Table of elastic constant C33, density, formation energy and volume per atom for crystals of space group P3m1

The table below lists the elastic constant C33, density, formation energy and volume per atom of 15 crystals of space group P3m1, as calculated with MACE-MPA-0 in MACE 0.3.16.

```json
[
  {"crystal": "Ta2Mo2CN3", "C33 (GPa)": 658, "density (g/cm³)": 11.75, "formation energy (eV/atom)": -0.548, "volume per atom (Å³)": 10.742},
  {"crystal": "AlNiRu", "C33 (GPa)": 365, "density (g/cm³)": 7.99, "formation energy (eV/atom)": -0.203, "volume per atom (Å³)": 12.938},
  {"crystal": "TaNb3SiC3", "C33 (GPa)": 335, "density (g/cm³)": 8.64, "formation energy (eV/atom)": -0.578, "volume per atom (Å³)": 12.584},
  {"crystal": "Ni7Si2Ge2", "C33 (GPa)": 244, "density (g/cm³)": 7.62, "formation energy (eV/atom)": -0.337, "volume per atom (Å³)": 12.137},
  {"crystal": "AlB2Sb2As", "C33 (GPa)": 151, "density (g/cm³)": 5.05, "formation energy (eV/atom)": 0.148, "volume per atom (Å³)": 20.096},
  {"crystal": "Al3In3As4N2", "C33 (GPa)": 137, "density (g/cm³)": 4.85, "formation energy (eV/atom)": -0.203, "volume per atom (Å³)": 21.484},
  {"crystal": "Si5Pb", "C33 (GPa)": 128, "density (g/cm³)": 4.10, "formation energy (eV/atom)": 0.225, "volume per atom (Å³)": 23.465},
  {"crystal": "TaGaGeC", "C33 (GPa)": 126, "density (g/cm³)": 8.27, "formation energy (eV/atom)": 0.202, "volume per atom (Å³)": 16.831},
  {"crystal": "VGaGeC", "C33 (GPa)": 101, "density (g/cm³)": 5.53, "formation energy (eV/atom)": 0.217, "volume per atom (Å³)": 15.417},
  {"crystal": "ZnCoTe2", "C33 (GPa)": 88, "density (g/cm³)": 5.89, "formation energy (eV/atom)": -0.112, "volume per atom (Å³)": 26.751},
  {"crystal": "Cd8TeSe3S4", "C33 (GPa)": 73, "density (g/cm³)": 4.99, "formation energy (eV/atom)": -0.604, "volume per atom (Å³)": 28.961},
  {"crystal": "Ge3Pb2C", "C33 (GPa)": 73, "density (g/cm³)": 7.20, "formation energy (eV/atom)": 0.547, "volume per atom (Å³)": 24.772},
  {"crystal": "InAgSe2", "C33 (GPa)": 67, "density (g/cm³)": 5.39, "formation energy (eV/atom)": -0.365, "volume per atom (Å³)": 29.288},
  {"crystal": "MnPbAsP", "C33 (GPa)": 43, "density (g/cm³)": 7.53, "formation energy (eV/atom)": 0.111, "volume per atom (Å³)": 20.287},
  {"crystal": "InCuSnBi", "C33 (GPa)": 36, "density (g/cm³)": 7.96, "formation energy (eV/atom)": 0.061, "volume per atom (Å³)": 26.381}
]
```

The table showed a tendency for the elastic constant C33 to be lower in crystals where the volume per atom was larger. Compared with MnPbAsP, ZnCoTe2 had a larger volume per atom, 26.751 Å³ against 20.287 Å³, and yet a higher elastic constant C33, 88 GPa against 43 GPa, contrary to the tendency. Of the crystals in the table, Ta2Mo2CN3 had the highest elastic constant C33, at 658 GPa, and InCuSnBi the lowest, at 36 GPa.